### Crystals of space group R3m: minimum direct gaps

For 12 crystals of space group R3m, we calculated minimum direct gaps with G0W0@PBE in VASP 6.6.1. The results are in the table. Geometries were taken from an earlier relaxation with PBE. Mean atomic masses come from the formulas, not from the calculations.

| crystal | minimum direct gap (eV) | mean atomic mass (u) |
|---|---|---|
| MgZnO2 | 3.27 | 30.42 |
| Cs2PtI3Cl3 | 3.20 | 105.33 |
| Ti2AlNi2P | 0.81 | 45.18 |
| SnPbTeS | 0.50 | 121.39 |
| KBrO3 | 6.60 | 33.40 |
| ScAlO3 | 6.21 | 23.99 |
| NaNbO3 | 4.89 | 32.78 |
| Ti2AlPt2P | 0.91 | 90.64 |
| Al3InP4 | 2.67 | 39.96 |
| Tl3SbTe3 | 1.00 | 159.67 |
| GaInP2 | 1.21 | 61.62 |
| Ti2AlPd2P | 0.79 | 61.09 |

Across the table, the minimum direct gap ranges from 0.50 eV for SnPbTeS to 6.60 eV for KBrO3. A higher mean atomic mass tends to go with a smaller minimum direct gap. Cs2PtI3Cl3 is an exception. Its mean atomic mass is higher than that of Ti2AlNi2P (105.33 u against 45.18 u), but its minimum direct gap is larger (3.20 eV against 0.81 eV). Of the crystals, 4 contain oxygen. Their mean minimum direct gap is 5.24 eV, against 1.39 eV for the others. The minimum direct gap follows no single direction down the group. The values are Ti2AlNi2P 0.81 eV, Ti2AlPd2P 0.79 eV, Ti2AlPt2P 0.91 eV.